**Band gap and bulk modulus in a set of crystals of space group P4/nmm that contain arsenic**

The table lists 6 crystals of space group P4/nmm that contain arsenic with their band gap and bulk modulus, calculated with PBEsol in GPAW 26.7.0.

```json
[
  {"crystal": "NaTiAs", "band gap (eV)": 0.00, "bulk modulus (GPa)": 45},
  {"crystal": "KMgAs", "band gap (eV)": 1.22, "bulk modulus (GPa)": 29},
  {"crystal": "WSiAs", "band gap (eV)": 0.00, "bulk modulus (GPa)": 186},
  {"crystal": "Li6SbAs", "band gap (eV)": 0.89, "bulk modulus (GPa)": 37},
  {"crystal": "NaMnAs", "band gap (eV)": 0.23, "bulk modulus (GPa)": 42},
  {"crystal": "BaHgAsF", "band gap (eV)": 0.00, "bulk modulus (GPa)": 50}
]
```

A higher bulk modulus tends to go with a smaller band gap in this table.